**Results for crystals of space group P6_3mc: density, minimum optical phonon frequency, elastic constant C44 and transverse speed of sound**

For 18 crystals of space group P6_3mc, the table gives the density, minimum optical phonon frequency, elastic constant C44 and transverse speed of sound, all calculated in the unnamed code at the PBEsol level.

```
crystal   density (g/cm³)  min. optical phonon at Γ (cm⁻¹)  C44 (GPa)  transverse speed of sound (km/s)
AlGaInP3            3.844                            37.97      33.03                              3.26
LiScGe              4.143                            52.99      70.53                              3.86
YAlCO               4.524                           101.84     107.82                              4.78
Mg2Pd3O8            5.736                            78.58      42.28                              3.04
YGaCO               5.758                            82.64      87.97                              4.05
TiMoSiC             6.120                           110.72     188.79                              4.46
GeSn2C              6.136                            35.12      30.20                              2.27
Zn2CdO3             6.159                            28.12      21.26                              2.15
CaHgSO              6.178                            20.06      14.76                              1.81
Zn2HgTe3            6.583                            17.45      15.93                              1.71
ZnHgSe2             6.915                            21.55      17.56                              1.66
ZrNiGe              7.939                           138.36     105.81                              3.38
WSiC2               8.496                            57.50      82.60                              3.68
Mg2Pt3O8            8.596                            63.07      42.00                              2.56
NbNiGe              8.775                           140.35      92.18                              3.20
ZrAlWC              8.878                            65.19     137.73                              3.62
NbAlWC              9.600                            68.65     158.68                              3.70
LaAuPb             11.425                            56.03      45.01                              1.77
```

Among these, YAlCO has the highest transverse speed of sound (4.78 km/s) and ZnHgSe2 has the lowest transverse speed of sound (1.66 km/s). The elastic constant C44 and the transverse speed of sound mostly move together, so a higher elastic constant C44 usually means a higher transverse speed of sound.

Not every pair fits. The elastic constant C44 of ZrNiGe is higher than that of LiScGe (105.81 GPa against 70.53 GPa), and still the transverse speed of sound of ZrNiGe is lower (3.38 km/s against 3.86 km/s). Compare YAlCO and ZrNiGe: almost the same elastic constant C44, at 107.82 GPa and 105.81 GPa, but a transverse speed of sound of 4.78 km/s against 3.38 km/s.